Calculated minimum direct gaps of crystals that contain gallium

Listed here are 13 crystals that contain gallium together with their minimum direct gaps. The calculations used PBEsol as implemented in FLEUR MaX-R8.1. The crystal structures were relaxed beforehand with LDA. The column of mean atomic mass is taken from the formulas alone.

| crystal | structure | minimum direct gap (eV) | mean atomic mass (u) |
|---|---|---|---|
| AlGa2Sb3 | P3m1 | 0.4 | 88.62 |
| GaInN2 | P3m1 | 0.4 | 53.14 |
| GaP | wurtzite | 1.4 | 50.35 |
| LuYGaN3 | P3m1 | 1.6 | 62.60 |
| ScGaCu2O4 | P-3m1 | 1.7 | 38.22 |
| AlGa2P3 | P3m1 | 2.0 | 43.23 |
| Sc2GaIn2N5 | R3m | 2.0 | 45.93 |
| GaIn2BiO6 | R3 | 2.4 | 60.43 |
| AlGaIn2O6 | R3 | 2.5 | 42.23 |
| ScGaN2 | R-3m | 2.8 | 35.67 |
| Ga2O3 | R-3c | 3.2 | 37.49 |
| MgGa2O4 | spinel | 3.5 | 32.54 |
| Ba2ScGaO4F2 | I4/mmm | 3.6 | 49.13 |

On the whole, mean atomic mass runs against minimum direct gap: where the minimum direct gap is larger, the mean atomic mass tends to be lower. The trend does not hold for Ba2ScGaO4F2 and ScGaCu2O4. Although the minimum direct gap of Ba2ScGaO4F2 is larger (3.6 eV versus 1.7 eV), its mean atomic mass is higher (49.13 u versus 38.22 u). Likewise, LuYGaN3 has a larger minimum direct gap than GaInN2, 1.6 eV compared with 0.4 eV, while its mean atomic mass is higher, with 62.60 u for LuYGaN3 and 53.14 u for GaInN2. Averaged over the 6 crystals that contain oxygen, the minimum direct gap is 2.8 eV. The remaining crystals average 1.5 eV.

Not every crystal listed is known to be makeable. Calculations of this kind cannot decide that, and some exist only on paper.